### Data set: films with (001) faces and their ionisation energy, electron affinity, surface energy and band gap

This exercise uses calculated data for 13 films with (001) faces. The table gives ionisation energy, electron affinity, surface energy and band gap, obtained with PBE in SIESTA.

| crystal | crystal structure | film | ionisation energy (eV) | electron affinity (eV) | surface energy (J/m²) | band gap (eV) |
|---|---|---|---|---|---|---|
| TiO2(001) | rutile | 5.9 Å | 6.70 | 4.0 | 0.941 | 2.68 |
| HfO2(001) | rutile | 4.9 Å | 4.53 | 1.8 | 2.283 | 2.73 |
| LaNbO4(001) | I4_1/a | 8.8 Å | 6.72 | 2.9 | 0.681 | 3.81 |
| HfNF(001) | P-1 | 10.6 Å | 4.95 | 2.7 | 1.363 | 2.21 |
| PtSiS(001) | P2_13 | 5.8 Å | 5.58 | 4.6 | 0.403 | 0.96 |
| ZrO2(001) | I4_1/amd | 13.5 Å | 5.56 | 2.6 | 1.171 | 2.95 |
| MgO(001) | rock salt | 4.2 Å | 5.15 | 1.6 | 1.010 | 3.57 |
| MgTiN2(001) | Pnma | 10.7 Å | 3.79 | 2.6 | 1.474 | 1.22 |
| BaI2(001) | Pnma | 21.7 Å | 5.74 | 1.9 | 0.143 | 3.85 |
| Ba2SnO4(001) | I4/mmm | 13.3 Å | 3.27 | 1.0 | 0.588 | 2.28 |
| BaSiN2(001) | Cmce | 11.5 Å | 2.75 | 0.5 | 1.343 | 2.23 |
| SiO2(001) | P4_12_12 | 8.9 Å | 8.16 | 4.5 | 1.952 | 3.70 |
| Al2O3(001) | C2/m | 16.5 Å | 6.61 | 3.8 | 1.761 | 2.78 |

The electron affinity ranges from 0.5 eV for BaSiN2(001) to 4.6 eV for PtSiS(001). So PtSiS(001) has the largest value, and BaSiN2(001) has the smallest. There is a general trend between the electron affinity and the ionisation energy. It is not strict, but a larger electron affinity mostly means a higher ionisation energy. An example against the trend is PtSiS(001) compared with LaNbO4(001). With 4.6 eV against 2.9 eV, PtSiS(001) has the larger electron affinity. Its ionisation energy, however, is lower: 5.58 eV against 6.72 eV. We find the same kind of exception for HfNF(001) and BaI2(001). Here HfNF(001) has the larger electron affinity, 2.7 eV compared with 1.9 eV. Its ionisation energy should then follow the tendency. Instead, the ionisation energy of HfNF(001) is lower, at 4.95 eV compared with 5.74 eV for BaI2(001). Some crystals here contain barium, namely 3 of them. Their electron affinity averages 1.1 eV. The rest average 3.1 eV.